Calculations with PBE in CP2K provided the effective electron mass and minimum direct gap of 12 crystals of four elements, which are presented in the following table. Structural relaxation was carried out beforehand with a different method, PBE+D3(BJ). It should be added that the mean atomic mass follows from the formula alone and is not an outcome of the calculations.

```
crystal            electron mass (mₑ)  minimum direct gap (eV)  mean atomic mass (u)
TaNbH2O6 (R3)                     0.8                    2.873                 37.19
CaZrI2O2 (P4mm)                   0.8                    2.361                 69.52
W3MoSeS7 (P3m1)                   0.6                    1.539                 79.24
TaVMo2O11 (R3m)                   0.8                    1.290                 39.99
LiNbSb2O6 (P4mm)                  0.6                    1.105                 43.94
Y2TeSeO (R3m)                     0.5                    1.032                 80.08
WMoTeSe3 (C2/m)                   0.5                    1.008                107.38
W3MoTe2Se6 (Pmm2)                 0.6                    0.929                114.71
Re3Te2Se2Br (P-1)                 1.0                    0.892                131.46
NbIBrO (C2)                       0.8                    0.859                 78.93
Hf4PtSe2S8 (Cm)                   0.9                    0.858                 88.23
ZrHf3Se4S4 (Pm)                   0.5                    0.670                 89.23
```

An inverse relation between minimum direct gap and mean atomic mass is apparent. Crystals whose minimum direct gap is larger generally have a lower mean atomic mass, though not in every case. An exception is WMoTeSe3. Its minimum direct gap (1.008 eV) is larger than that of NbIBrO (0.859 eV), yet its mean atomic mass, 107.38 u, is higher than the 78.93 u of NbIBrO.